All values in the following table come from PBEsol calculations in VASP and give the net spin moment per atom and formation energy of 20 crystals of space group R32. It should be kept in mind that some of these crystals exist only on paper, and calculations like these cannot show whether they can be made.

```
crystal    net moment per atom (μB)  formation energy (eV/atom)
Cr6As5P                       1.056                      −0.198
MnSnO3                        0.992                      −1.551
VFeO3                         0.926                      −1.851
SrLaFe2O6                     0.634                      −2.344
BaFe2SnO6                     0.616                      −1.619
BaHfFe2O6                     0.608                      −2.127
CoSnO3                        0.603                      −1.247
LaFe2SbO6                     0.598                      −1.828
SrHfFe2O6                     0.594                      −2.198
LaScFe2O6                     0.580                      −2.385
CaHfFe2O6                     0.573                      −2.231
CaZrFe2O6                     0.571                      −2.230
CaCeFe2O6                     0.541                      −2.327
V2In3As3                      0.535                       0.180
Cr3Pt2W3                      0.286                      −0.021
V2Al3As3                      0.283                      −0.055
LaRu2BiO6                     0.198                      −1.625
V2Ga3As3                      0.172                      −0.037
VRuO3                         0.164                      −1.685
YTiAl2O6                      0.100                      −3.094
```

Cr6As5P shows the largest net spin moment per atom in this set, 1.056 μB, and YTiAl2O6 the smallest, 0.100 μB. In this table the net spin moment per atom and the formation energy show no clear relation to each other.

Taken as a group, the 3 crystals that contain tin have a mean net spin moment per atom of 0.737 μB, the others one of 0.495 μB. A clean trend appears in the series CaHfFe2O6 0.573 μB, SrHfFe2O6 0.594 μB, BaHfFe2O6 0.608 μB: as one element is exchanged for the next one down its group, the net spin moment per atom goes up at each step. CaCeFe2O6 and V2In3As3 have nearly the same net spin moment per atom, 0.541 μB and 0.535 μB, yet their formation energy differs clearly, at −2.327 eV/atom and 0.180 eV/atom.